Computed work function, surface energy, density of states near the Fermi level and net spin moment per atom for a set of films with (100) faces

The following table gives the work function, surface energy, density of states near the Fermi level and net spin moment per atom of 6 films with (100) faces, as calculated in VASP 6.6.1 with PBE.

```
crystal          crystal structure    film  work function (eV)  surface energy (J/m²)  DOS within 0.2 eV of the Fermi level (states/eV per atom)  net moment per atom (μB)
YTiO3(100)                    Pnma   8.6 Å                 3.2                   1.10                                                       0.26                      0.20
VO2(100)                  P4_2/mnm   6.9 Å                 5.8                   0.54                                                       0.41                      0.33
MnO2(100)                   rutile   8.9 Å                 6.9                   0.87                                                       0.27                      1.00
Al2CoCuRu2(100)               Cmmm   6.2 Å                 4.7                   2.15                                                       1.16                      0.34
Fe3Co2Ni(100)                 Cmmm   5.8 Å                 4.8                   2.20                                                       0.95                      2.12
Fe3Co2Pt(100)                 P2/m  12.6 Å                 4.8                   1.73                                                       0.69                      2.03
```

In most cases, a higher surface energy goes together with a higher density of states near the Fermi level. One exception: YTiO3(100) has a higher surface energy than VO2(100) (1.10 J/m² against 0.54 J/m²), while the density of states near the Fermi level of YTiO3(100) is lower (0.26 states/eV per atom against 0.41 states/eV per atom). Of the crystals in the table, Fe3Co2Ni(100) has the highest surface energy, at 2.20 J/m², and VO2(100) has the lowest, at 0.54 J/m².